This report covers 10 crystals of space group R3m that contain phosphorus. Their elastic constant C33, static permittivity and lattice parameter a were obtained from PBE calculations carried out in VASP and are given in the following table.

\begin{tabular}{lrrr}
\hline
crystal & C33 (GPa) & static relative permittivity & a (Å) \\
\hline
HfZnP2 & 95.5 & 15.88 & 4.0592 \\
BaYbPBr & 47.9 & 14.98 & 4.4447 \\
RbScPBr & 61.0 & 14.26 & 4.0592 \\
KScPBr & 58.5 & 14.22 & 4.0300 \\
AlInP2 & 138.6 & 12.12 & 4.0480 \\
GaAlP2 & 163.3 & 11.64 & 3.8941 \\
AlBSbP & 198.0 & 11.61 & 3.8044 \\
Al7As5P2 & 143.4 & 11.22 & 4.0065 \\
Al5As3P2 & 146.6 & 11.09 & 3.9882 \\
B2PN & 599.8 & 9.66 & 2.9139 \\
\hline
\end{tabular}

The static permittivity ranges from 9.66 for B2PN to 15.88 for HfZnP2. Crystals with a higher static permittivity tend to have a larger lattice parameter a as well, although the relation is not strict. The comparison of GaAlP2 with Al7As5P2 runs against this tendency. Although the static permittivity of GaAlP2 is higher, at 11.64 compared with 11.22, its lattice parameter a of 3.8941 Å is smaller than the 4.0065 Å of Al7As5P2. A further exception is found for AlBSbP and Al5As3P2. The static permittivity of AlBSbP is higher (11.61 against 11.09), yet its lattice parameter a is smaller than that of Al5As3P2 (3.8044 Å against 3.9882 Å). A distinction can be drawn between the 3 crystals that contain bromine, with a mean static permittivity of 14.49, and the rest, with 11.89.